Calculated effective hole mass and effective electron mass of crystals that contain germanium

The table gives the effective hole mass and effective electron mass calculated for 7 crystals that contain germanium. The calculations were performed with GPAW at the GLLB-SC level. The atomic positions and cell parameters had been optimized with r2SCAN+rVV10 before these calculations were performed. The mean atomic mass in the table is not a result of the calculations but follows directly from the chemical formula.

```
crystal           hole mass (mₑ)  electron mass (mₑ)  mean atomic mass (u)
Sc2Ge2S5 (P-3m1)           0.456               0.396                 43.94
Ge2TeSe (Pmn2_1)           0.248               0.325                 87.96
GeO (P4/nmm)               1.839               0.325                 44.31
Ge2SeS (P2_1/c)            1.074               0.299                 64.07
Ge7SnSe8 (Cm)              1.251               0.261                 78.68
Ge2TeSe (Pmc2_1)           0.554               0.258                 87.96
GeBiSbTe4 (C2/m)           0.135               0.121                130.54
```

A tendency for the mean atomic mass to be lower in crystals whose effective electron mass is larger can be seen in the table. This tendency does not hold for Ge2TeSe (Pmn2_1) and Ge2SeS. Although Ge2TeSe (Pmn2_1) has the larger effective electron mass of the two (0.325 mₑ against 0.299 mₑ), its mean atomic mass, 87.96 u, is higher than that of Ge2SeS, 64.07 u. A mean effective electron mass of 0.235 mₑ is obtained for the 3 crystals that contain tellurium, and one of 0.320 mₑ for the remaining crystals.